Data on mean nearest-neighbour distance and shear modulus for crystals that contain tin

We report the calculated mean nearest-neighbour distance and shear modulus of 8 crystals that contain tin. All values come from r2SCAN+D3(BJ)-ATM runs in the unnamed code.

\begin{tabular}{lrr}
\hline
crystal & mean nearest-neighbour distance (Å) & shear modulus (GPa) \\
\hline
SiSn (NiAs type) & 2.814 & 28.14 \\
SiSn (wurtzite) & 2.592 & 42.37 \\
SiSn (Pmm2) & 2.554 & 37.24 \\
SnO (P4/nmm) & 2.218 & 28.38 \\
Zn2SnO4 (spinel) & 2.007 & 53.79 \\
Mg2SnO4 (spinel) & 1.996 & 73.01 \\
SiGeSn2O8 (Imm2) & 1.853 & 109.82 \\
SnSiO4 (P-42\_1m) & 1.827 & 142.65 \\
\hline
\end{tabular}

A higher shear modulus mostly goes with a smaller mean nearest-neighbour distance. The trend does not hold for SiSn (wurtzite) and SnO. Although the shear modulus of SiSn (wurtzite) is higher (42.37 GPa versus 28.38 GPa), its mean nearest-neighbour distance, 2.592 Å, is larger than that of SnO, 2.218 Å. The mean shear modulus is 81.53 GPa among the 5 crystals that contain oxygen and 35.92 GPa among the others.